Effective electron masses across a set of crystals that contain selenium

In GPAW 26.7.0, with TASK, the effective electron masses were calculated for 6 crystals that contain selenium, and the table reports the results. Structures used here come from an earlier relaxation with PBE+D3(BJ). From the formula alone follows the mean atomic mass, which is therefore not a calculated quantity.

```
crystal     structure  electron mass (mₑ)  mean atomic mass (u)
WTeSe          P6_3mc                 0.4                130.14
BiSbTe2Se         R3m                 0.1                132.98
MoSeS          P6_3mc                 0.6                 68.99
WMoSe4          P-6m2                 0.5                 99.28
WMoSe3S          P3m1                 0.7                 91.46
SeBr4      P2_12_12_1                 1.0                 79.72
```

At 1.0 mₑ, the effective electron mass of SeBr4 is the largest in the set. That of BiSbTe2Se, 0.1 mₑ, is the smallest. Taken over the whole table, a lower mean atomic mass is mostly found together with a larger effective electron mass. With an effective electron mass of 0.7 mₑ, WMoSe3S exceeds MoSeS (0.6 mₑ) in this respect, yet the mean atomic mass of WMoSe3S, 91.46 u, is higher than that of MoSeS, 68.99 u.